Calculated distance to the site's neighbours and change in volume per atom of point defects in crystals that contain silicon

This table holds the distance to the site's neighbours and change in volume per atom of 11 point defects in crystals that contain silicon. All values were computed in UPET at the PET-MAD-S 1.6 level.

| crystal | crystal structure | defect | mean distance to neighbours (Å) | change in volume (%) |
|---|---|---|---|---|
| SiO2 | Ibam | 8.33% Se | 2.2187 | 13.39 |
| SiGe | R3m | 4.76% P | 2.3620 | -0.56 |
| SiGe6 | C2/m | Ga-doped, cell of 28 atoms | 2.4221 | -0.09 |
| Si3Ge5Sn2 | R3m | Ga-doped, cell of 30 atoms | 2.4806 | 0.33 |
| SiGe2Sn | Pmm2 | 25% P | 2.5568 | 0.38 |
| Si3Ge | Cmcm | Bi-doped, +2.4% biaxial strain in the (010) plane, cell of 32 atoms | 2.6420 | 1.29 |
| Si3Sn5 | P-43m | P-doped, cell of 32 atoms | 2.6640 | 0.05 |
| ZrTiSi2 | Pmn2_1 | Ge-doped, cell of 32 atoms | 2.6838 | 0.43 |
| HfSi2 | Cmcm | 12.5% Ge | 2.7007 | 1.15 |
| ZrPt3Si4 | Pm | Ta-doped, −3% biaxial strain in the (001) plane, cell of 32 atoms | 2.7261 | -0.66 |
| Ti5Si3 | P6_3/mcm | 5% Nb | 2.9979 | 0.10 |

There is no clear connection here between the change in volume per atom and the distance to the site's neighbours. The distance to the site's neighbours ranges from 2.2187 Å for SiO2 with 8.33% Se up to 2.9979 Å for Ti5Si3 with 5% Nb.